**Gallium vacancies: defect formation energy, outward shift of the neighbours and maximum shift of a host atom from calculations**

Each row is one of 6 gallium vacancies, and the columns give the defect formation energy, outward shift of the neighbours and maximum shift of a host atom. The numbers are calculated, using LDA as implemented in the unnamed code.

```
crystal,crystal structure,defect,defect formation energy (eV),mean outward shift of neighbours (Å),max. shift of a host atom (Å)
Ga2BiAs,R3m,"Ga vacancy (next to 1 As and 3 Bi), cell of 27 atoms",0.6,-0.42,0.5
AlGaBiAs,R3m,"Ga vacancy, cell of 27 atoms",1.7,-0.24,0.7
GaIn3SbP3,R3m,"Ga vacancy, cell of 31 atoms",2.3,-0.47,2.0
Ga2In3As2P3,Imm2,"Ga vacancy (next to 4 P), cell of 29 atoms",4.2,-0.15,0.2
ScGa2N3,P3m1,"Ga vacancy (site 2 of 4), cell of 47 atoms",7.7,0.23,0.2
Al2GaInN4,I-4,"Ga vacancy, cell of 39 atoms",8.0,0.27,0.3
```

Roughly speaking, the crystals that have the larger outward shift of the neighbours are also the ones with the higher defect formation energy, though there are exceptions. The Ga vacancy in Ga2BiAs and the Ga vacancy in GaIn3SbP3 go against the trend. The Ga vacancy in Ga2BiAs has the larger outward shift of the neighbours of the two (−0.42 Å versus −0.47 Å), but its defect formation energy of 0.6 eV is lower than the 2.3 eV we get for the Ga vacancy in GaIn3SbP3.